# Band gap and electron affinity of films with (11-20) faces

Calculations with PBEsol in Quantum ESPRESSO gave the band gap and electron affinity of 13 films with (11-20) faces shown in the table.

| crystal | crystal structure | film | band gap (eV) | electron affinity (eV) |
|---|---|---|---|---|
| Al2AsP(11-20) | R3m | 7.9 Å | 1.2 | 4.413 |
| Si2Ge5C(11-20) | P3m1 | 3.8 Å | 0.6 | 4.396 |
| Al2Ga4Sb3As3(11-20) | – | 8 Å, Sb at the surface | 0.4 | 4.090 |
| Ga5As4P(11-20) | R3m | 7.9 Å | 0.9 | 4.087 |
| In2CS(11-20) | P3m1 | 3.8 Å | 1.1 | 4.082 |
| MgCdSeS(11-20) | P3m1 | 8.3 Å | 2.3 | 3.971 |
| MgCd3Te2S2(11-20) | R3m | 6.5 Å | 1.7 | 3.904 |
| In3As2N(11-20) | P3m1 | 4.0 Å | 1.4 | 3.838 |
| MgZnHgTe3(11-20) | P3m1 | 6.7 Å | 1.5 | 3.771 |
| AlGa4Sb2As3(11-20) | R3m | 4.1 Å | 1.4 | 3.766 |
| GaIn4Sb3As2(11-20) | R3m | 4.4 Å | 1.2 | 3.753 |
| Zn4CdSeS4(11-20) | R3m | 3.9 Å | 2.5 | 3.502 |
| MgBeO2(11-20) | P3m1 | 4.5 Å | 3.4 | 2.131 |

Of all entries, Al2AsP(11-20) has the largest electron affinity, at 4.413 eV, and MgBeO2(11-20) the smallest, at 2.131 eV. The data show a general tendency for electron affinity to fall as band gap rises.

One exception: band gap is 2.3 eV for MgCdSeS(11-20) and 1.2 eV for GaIn4Sb3As2(11-20), while electron affinity is 3.971 eV for MgCdSeS(11-20) and 3.753 eV for GaIn4Sb3As2(11-20), so the electron affinity of MgCdSeS(11-20) is larger despite its larger band gap. Crystals that contain magnesium (4 entries) have a mean electron affinity of 3.444 eV, the others one of 3.992 eV.